Mean nearest-neighbour distance and density across crystals of space group P4/mmm

The table below collects the mean nearest-neighbour distance and density for 11 crystals of space group P4/mmm, computed with LDA in GPAW. Unlike the other columns, the mean atomic mass follows from the formula alone.

| crystal | mean atomic mass (u) | mean nearest-neighbour distance (Å) | density (g/cm³) |
|---|---|---|---|
| LaPbB12 | 34 | 1.8576 | 5.61 |
| ZrGe2SnO6 | 45 | 2.1504 | 5.85 |
| ScInN2 | 47 | 2.2511 | 6.76 |
| Pb2TeSe | 155 | 3.1058 | 8.60 |
| CoNi3Sn8 | 99 | 2.6319 | 8.67 |
| Al2NiPt | 77 | 2.5625 | 9.94 |
| V3W | 84 | 2.5831 | 10.53 |
| ZrHf3N4 | 85 | 2.2276 | 12.62 |
| TaMoN2 | 76 | 2.1471 | 12.72 |
| Au2BiSb | 181 | 2.7981 | 13.40 |
| Hg2Pt | 199 | 2.7542 | 15.55 |

Of all the crystals here, Pb2TeSe gives the largest mean nearest-neighbour distance, 3.1058 Å, and LaPbB12 the smallest mean nearest-neighbour distance, 1.8576 Å. Broadly, crystals with a higher mean atomic mass also have a larger mean nearest-neighbour distance, though not every pair follows this. One exception is ZrHf3N4 against Al2NiPt: ZrHf3N4 has the higher mean atomic mass (85 u against 77 u), yet its mean nearest-neighbour distance is smaller, 2.2276 Å against 2.5625 Å.